### Results for crystals that contain aluminium: band gap and refractive index at 193 nm

The band gap and refractive index at 193 nm of 12 crystals that contain aluminium were computed in GPAW at the PBEsol level and are listed here.

| crystal | band gap (eV) | refractive index at 193 nm |
|---|---|---|
| AlAgSe2 (Amm2) | 0.0 | 1.837 |
| Hf3NbAl12 (Im-3m) | 0.0 | 1.030 |
| ScAl2Ag3O6 (C2/m) | 1.7 | 1.333 |
| AlCuTe2 (R3m) | 0.0 | 1.326 |
| NaAlAgBS4 (I-4) | 2.2 | 2.402 |
| Al2AsN (Cm) | 1.3 | 1.881 |
| AlAgO2 (R-3m) | 1.5 | 0.903 |
| Lu3AlN (Pm-3m) | 0.0 | 1.433 |
| AlGaSbAs (Pmm2) | 0.2 | 0.839 |
| Na2AlBS4 (I-4) | 3.6 | 2.417 |
| Al3GaTe2Se2S2 (P1) | 1.7 | 1.916 |
| AlN (wurtzite) | 4.1 | 3.185 |

At 3.185, the refractive index at 193 nm of AlN is the highest in the set, and at 0.839, that of AlGaSbAs is the lowest. In most pairs, the crystal with the higher refractive index at 193 nm also has the larger band gap. AlAgSe2 and AlAgO2 run against this tendency: AlAgSe2 has the higher refractive index at 193 nm (1.837 against 0.903), yet its band gap is smaller, 0.0 eV against 1.5 eV. ScAl2Ag3O6 and AlCuTe2 match closely in refractive index at 193 nm (1.333, 1.326) yet not in band gap (1.7 eV, 0.0 eV). For the rest of the table the mean refractive index at 193 nm is 1.530, compared with 2.245 for the 3 crystals that contain sulfur. With PBEsol, calculated band gaps tend to be smaller than measured.